# Calculated volume per atom, band gap and density for crystals of space group Cmmm that contain oxygen

For 6 crystals of space group Cmmm that contain oxygen, we calculated the volume per atom, band gap and density with r2SCAN in the unnamed code, and the results are listed in the table. Do not confuse the mean atomic mass with the calculated values. It is taken from the formula.

```
crystal  mean atomic mass (u)  volume per atom (Å³)  band gap (eV)  density (g/cm³)
V2O5                    25.98                  11.3           0.07              3.8
Ti3SiO8                 24.97                   9.7           1.97              4.3
Ti3SnO8                 32.53                  10.8           2.18              5.0
TiSi3O8                 21.68                   8.4           2.23              4.3
SnSiO4                  35.13                   9.8           3.02              5.9
Si3SnO8                 27.58                   8.8           4.35              5.2
```

Of all the crystals listed, Si3SnO8 has the largest band gap (4.35 eV) and V2O5 the smallest (0.07 eV). In most cases, going to a crystal with a higher density also brings a larger band gap. The tendency does not hold everywhere. Take Ti3SnO8 and TiSi3O8: Ti3SnO8 has the higher density, 5.0 g/cm³ against 4.3 g/cm³, but its band gap of 2.18 eV is smaller than the 2.23 eV of TiSi3O8.